Mean nearest-neighbour distance, formation energy and net spin moment per atom of crystals that contain iron

Using CP2K and LDA, the mean nearest-neighbour distance, formation energy and net spin moment per atom were calculated for 8 crystals that contain iron. The results are tabulated below. Unlike the other columns, the mean atomic mass is obtained from the formula rather than from the calculations.

```json
[
  {"crystal": "Fe4Te3S (Amm2)", "mean nearest-neighbour distance (Å)": 2.3704, "mean atomic mass (u)": 79.8, "formation energy (eV/atom)": -0.096, "net moment per atom (μB)": 1.0},
  {"crystal": "MnFeTe2 (P-4m2)", "mean nearest-neighbour distance (Å)": 2.5455, "mean atomic mass (u)": 91.5, "formation energy (eV/atom)": 0.022, "net moment per atom (μB)": 1.0},
  {"crystal": "FeCo2Ni (P4/mmm)", "mean nearest-neighbour distance (Å)": 2.4397, "mean atomic mass (u)": 58.1, "formation energy (eV/atom)": 0.002, "net moment per atom (μB)": 1.6},
  {"crystal": "FeSn (P6/mmm)", "mean nearest-neighbour distance (Å)": 2.6021, "mean atomic mass (u)": 87.3, "formation energy (eV/atom)": 0.042, "net moment per atom (μB)": 0.9},
  {"crystal": "Fe2TeSe (P4mm)", "mean nearest-neighbour distance (Å)": 2.4187, "mean atomic mass (u)": 79.6, "formation energy (eV/atom)": -0.095, "net moment per atom (μB)": 1.1},
  {"crystal": "FeSiGeO6 (P2)", "mean nearest-neighbour distance (Å)": 1.6591, "mean atomic mass (u)": 28.1, "formation energy (eV/atom)": -1.894, "net moment per atom (μB)": 0.4},
  {"crystal": "InFeH2O4 (Amm2)", "mean nearest-neighbour distance (Å)": 1.5928, "mean atomic mass (u)": 29.6, "formation energy (eV/atom)": -1.516, "net moment per atom (μB)": 0.0},
  {"crystal": "FeSi (P6/mmm)", "mean nearest-neighbour distance (Å)": 2.3444, "mean atomic mass (u)": 42.0, "formation energy (eV/atom)": -0.352, "net moment per atom (μB)": 0.6}
]
```

A larger net spin moment per atom usually goes with a larger mean nearest-neighbour distance in this table. A case that does not fit is the comparison of Fe2TeSe (net spin moment per atom 1.1 μB, mean nearest-neighbour distance 2.4187 Å) with FeSn (net spin moment per atom 0.9 μB, mean nearest-neighbour distance 2.6021 Å), where the larger net spin moment per atom is accompanied by a smaller mean nearest-neighbour distance. Of all entries, FeCo2Ni shows the largest net spin moment per atom (1.6 μB). At the other end stands InFeH2O4, with 0.0 μB.